For 17 point defects in crystals that contain nickel I computed the density of states near the Fermi level and maximum atomic spin moment with LDA. The calculations were carried out in SIESTA, and the table summarizes the results. For the geometries, I used structures relaxed beforehand with a different method, PBE.

| crystal | crystal structure | defect | DOS within 0.4 eV of the Fermi level (states/eV per atom) | max. spin moment of an atom (μB) |
|---|---|---|---|---|
| GaNi3 | Cu3Au type | Sn-doped, cell of 32 atoms | 1.00 | 0.002 |
| TiCdNiTe4 | – | Cd vacancy, sheet, cell of 27 atoms | 0.91 | 0.012 |
| Ni3Pd | P4/mmm | 25% Ag | 1.59 | 0.683 |
| CoNi3Si8 | Pmmm | Co-on-Si antisite (next to 2 Co, 2 Ni and 6 Si), cell of 24 atoms | 0.40 | 0.911 |
| Ni4Si3Ge | Pm | Co-doped, cell of 32 atoms | 0.42 | 1.527 |
| Co2NiCu3 | P-3m1 | 12.5% Pd | 0.91 | 1.572 |
| Co2NiRh | Pmm2 | 25% Ru | 1.46 | 1.587 |
| CoNiCu2 | Cm | Ir-doped, cell of 24 atoms | 1.05 | 1.654 |
| Zn2Al3Ni5 | P4/mmm | 10% Fe | 0.55 | 2.124 |
| Fe2Ni | I4/mmm | 20% Zn | 0.86 | 2.473 |
| Fe2Ni3 | R-3m | 16.7% Mn | 1.42 | 2.509 |
| Fe3CoNiPd | Amm2 | 25% Pt | 1.00 | 2.752 |
| FeNi3 | I4/mmm | 20% Zn | 1.08 | 2.778 |
| FeCoNiPt | Pmmm | 25% Au, −1% biaxial strain in the (001) plane | 0.91 | 2.885 |
| CoNiF4 | Cmmm | Cr-doped, cell of 24 atoms | 0.77 | 2.910 |
| MnFeNi2 | P4/mmm | 12.5% Cu | 1.06 | 3.165 |
| MnFe2Ni7Pd2 | Pm | 14.3% Al | 0.89 | 3.354 |

Of the crystals in the table, MnFe2Ni7Pd2 with 14.3% Al has the largest maximum atomic spin moment, 3.354 μB, and Sn-doped GaNi3 has the smallest, 0.002 μB. I see no systematic connection between the maximum atomic spin moment and the density of states near the Fermi level in these data.